For this exercise we computed the density, mean nearest-neighbour distance and band gap of 13 crystals that contain selenium with PBEsol+D3, using SIESTA, and collected the results in the following table.

```
crystal        structure  density (g/cm³)  mean nearest-neighbour distance (Å)  band gap (eV)
Mg4Se3O            Pm-3m             4.04                                2.621            1.5
CsKNa2Se2          P-4m2             3.00                                3.206            1.6
Cd4Se3S            P-43m             5.59                                2.555            0.8
AlAgSeS       I2_12_12_1             4.64                                2.352            1.7
CdHg2Se3              Cm             7.40                                2.622            0.0
In2SeS            Pmn2_1             5.89                                2.592            0.4
Mg3CdSe4            Amm2             3.81                                2.554            1.9
Mg2HgTe2Se         I-4m2             5.22                                2.690            1.0
Cu2HgSiSe2S2        Fmm2             5.91                                2.273            0.6
AsSe               P-3m1             5.80                                2.657            0.0
Zn2SeS                Cm             4.87                                2.342            2.0
Bi2Sb2Te3Se3          Pm             7.15                                2.924            0.2
GaIn3Se3S           P3m1             5.30                                2.580            0.3
```

- If you plot the band gap against the density, most points follow a falling trend, so a higher density usually means a smaller band gap.
- Not every pair follows the trend. Compare Zn2SeS and CsKNa2Se2: the density is 4.87 g/cm³ for Zn2SeS and 3.00 g/cm³ for CsKNa2Se2, while the band gap is 2.0 eV and 1.6 eV, so here the band gap is larger for the crystal whose density is higher.
- A further exception is Cu2HgSiSe2S2. Its density of 5.91 g/cm³ is higher than that of AsSe, which has 5.80 g/cm³, but its band gap is larger, at 0.6 eV compared with 0.0 eV.
- The 3 crystals that contain magnesium have a mean density of 4.36 g/cm³, while the others average 5.55 g/cm³.
- As for the density, the two ends of the range are marked by CdHg2Se3 with 7.40 g/cm³ and by CsKNa2Se2 with 3.00 g/cm³.